Table of electron–phonon coupling constant and minimum optical phonon frequency for crystals that contain zirconium

Calculations with PBEsol in the unnamed plane-wave code yield the electron–phonon coupling constant and minimum optical phonon frequency of the 12 crystals that contain zirconium in the table.

| crystal | structure | electron–phonon coupling λ | min. optical phonon at Γ (cm⁻¹) |
|---|---|---|---|
| Zr2Ta2VN5 | P-6m2 | 0.356 | 76.15 |
| ZrHfN2 | P6_3/mmc | 0.124 | 82.69 |
| ZrTa3C4 | Pmmm | 0.680 | 92.53 |
| ZrHf3N4 | P-6m2 | 0.358 | 93.90 |
| ZrTa2NbSi2 | Fmm2 | 0.431 | 115.24 |
| Zr3Al3Cu2Pt | P-62m | 0.262 | 119.77 |
| Zr2TiTaN4 | P4/mmm | 1.479 | 132.78 |
| ZrTaN2 | P-6m2 | 0.407 | 144.13 |
| ZrNbCN | I4_1md | 0.863 | 156.93 |
| Zr3HfCN3 | Pm-3m | 0.549 | 168.21 |
| Zr4C3O | Cmmm | 0.372 | 169.41 |
| ZrMo2 | cubic Laves | 0.294 | 170.80 |

Across these crystals, the minimum optical phonon frequency gives no clear indication of the electron–phonon coupling constant. Of the crystals listed, Zr2TiTaN4 has the largest electron–phonon coupling constant, at 1.479, and ZrHfN2 the smallest electron–phonon coupling constant, at 0.124. Some of these crystals exist only on paper, and calculations of this kind cannot show whether all of them can be made.